Calculated volume per atom and density of crystals that contain thorium

This table gives calculated volume per atom and density for 8 crystals that contain thorium. The method is r2SCAN, and the calculations were done in the unnamed plane-wave code.

```
crystal              volume per atom (Å³)  density (g/cm³)
ThNCl (P4/nmm)                      19.53            7.977
ThMg2 (cubic Laves)                 26.06            5.962
ThNi2 (cubic Laves)                 16.04           12.055
Th2Au3Pd (P-6m2)                    22.45           14.316
ThCoPb (P-62m)                      21.93           12.576
ThRu3Si2 (P6/mmm)                   16.36           10.002
ThTl3 (Cu3Au type)                  27.69           12.671
Th2BrN2Cl (P4mm)                    20.65            8.143
```

ThTl3 has the largest volume per atom in the table, 27.69 Å³. The smallest volume per atom belongs to ThNi2, at 16.04 Å³. Between the density and the volume per atom, this table shows no clear connection. To get the density, divide the mean atomic mass by the volume per atom. If these are in u and Å³, a factor of 1.6605 converts the result to g/cm³.